Using VASP and PBEsol, we obtained the volume per atom and Fermi velocity of 14 crystals that contain aluminium, listed in the table that follows. The mean atomic mass needs no calculation beyond the formula of each crystal.

| crystal | structure | mean atomic mass (u) | volume per atom (Å³) | mean Fermi velocity (×10⁵ m/s) |
|---|---|---|---|---|
| AlWN2 | P3m1 | 60 | 11.032 | 2.457 |
| AlCo2Pt | I4/mmm | 85 | 12.273 | 2.466 |
| TaAl2 | fluorite | 78 | 19.916 | 3.707 |
| AlCuRh | P3m1 | 64 | 13.258 | 5.475 |
| AlI | NiAs type | 77 | 31.843 | 5.617 |
| BaAlAg2 | R-3m | 95 | 26.052 | 5.765 |
| ScAlCdCu | F-43m | 62 | 16.849 | 6.436 |
| AlCu2Pt | P2/m | 87 | 13.037 | 6.616 |
| AlCuAgRh | F-43m | 75 | 13.923 | 6.887 |
| Al2CuAg | Heusler | 56 | 14.594 | 8.901 |
| Al2PBr | P4/mmm | 41 | 17.736 | 9.136 |
| Al3Ag | P-3m1 | 47 | 16.273 | 10.842 |
| AlCuAg | I4mm | 66 | 14.130 | 11.064 |
| MgAl2Ga | I-4m2 | 37 | 17.433 | 12.333 |

The Fermi velocity and the volume per atom do not appear to be related in any systematic way here. Of all the entries, AlI reaches the largest volume per atom (31.843 Å³), while AlWN2 has the smallest volume per atom (11.032 Å³).